Distance to the site's neighbours, maximum atomic spin moment and maximum gap near the Fermi level of boron-doped crystals

For 8 boron-doped crystals, the distance to the site's neighbours, maximum atomic spin moment and maximum gap near the Fermi level were computed at the PBEsol level with VASP. The results are collected in the table.

| crystal | crystal structure | defect | mean distance to neighbours (Å) | max. spin moment of an atom (μB) | max. gap near the Fermi level (eV) |
|---|---|---|---|---|---|
| Sr2SiCN4 | C2/m | B-doped, cell of 32 atoms | 1.343 | 0.270 | 1.145 |
| LiC | Immm | B-doped, cell of 32 atoms | 1.373 | 0.340 | 1.741 |
| Na2PdC2 | P-3m1 | B-doped, −2% biaxial strain in the (0001) plane, cell of 30 atoms | 1.399 | 0.243 | 0.429 |
| SiO2 | P4_12_12 | B-doped, cell of 24 atoms | 1.455 | 0.190 | 5.397 |
| Si2GeN4 | Cc | B-doped, cell of 28 atoms | 1.592 | 0.089 | 3.294 |
| Ge3N4 | I-43d | B-doped, cell of 28 atoms | 1.597 | 0.074 | 1.869 |
| Si3Ge3N8 | Imm2 | B-doped, cell of 28 atoms | 1.995 | 0.176 | 1.540 |
| Hf2Si3C5 | P3m1 | B-doped, cell of 30 atoms | 2.040 | 0.136 | 0.827 |

Crystals with a larger distance to the site's neighbours tend to have a smaller maximum atomic spin moment. Against this trend, the maximum atomic spin moment of B-doped Si3Ge3N8 (0.176 μB) is larger than that of B-doped Si2GeN4 (0.089 μB), even though the distance to the site's neighbours of B-doped Si3Ge3N8 (1.995 Å) is larger than that of B-doped Si2GeN4 (1.592 Å).